In the table I have put together the Debye temperature, Young's modulus and maximum zone-centre phonon frequency without LO shift of 17 crystals that contain zinc. I calculated every value myself in MACE at the MACE-MPA-0+D3(BJ) level.

```
crystal      structure  elastic Debye temperature (K)  Young's modulus (GPa)  max. phonon at Γ, no LO shift (cm⁻¹)
Zn3Cd3Se5S        P3m1                         204.67                  46.05                                   306
CaZn3O4           R-3m                         466.35                 147.34                                   536
MgZnFeH6         F-43m                         666.50                 155.43                                  1930
Zn5TeC2          P-62m                         240.85                  54.33                                   617
Mg2ZnCdO4           Pm                         375.62                  87.99                                   572
MgZn2CdO4         Amm2                         305.63                  65.96                                   565
ZnSe3C            R-3c                         214.14                  42.31                                   680
ZnHg4Te5         I-4m2                         140.95                  36.99                                   161
MgZn3CdSe5         R3m                         226.33                  51.22                                   317
ZnCdGeO4          Pmma                         433.25                 146.33                                   720
MgZnGe2O6           R3                         585.75                 205.87                                   669
Zn3Hg3Te5S        P3m1                         149.11                  35.24                                   258
MgZn4O5           C2/m                         551.60                 204.39                                   510
Zn2Cd4SeS5        P3m1                         204.85                  40.51                                   320
MgZn6O7           C2/m                         537.51                 200.72                                   519
Mg2Zn3O5          Imm2                         452.20                 116.19                                   569
ZnSnSbP     I2_12_12_1                         216.84                  53.45                                   310
```

There is a rough trend in the table. The crystals with a higher Young's modulus usually also have a higher Debye temperature. For MgZn4O5 and MgZnFeH6, the relation is reversed. The Young's modulus of MgZn4O5 is higher (204.39 GPa against 155.43 GPa), but its Debye temperature is lower (551.60 K against 666.50 K).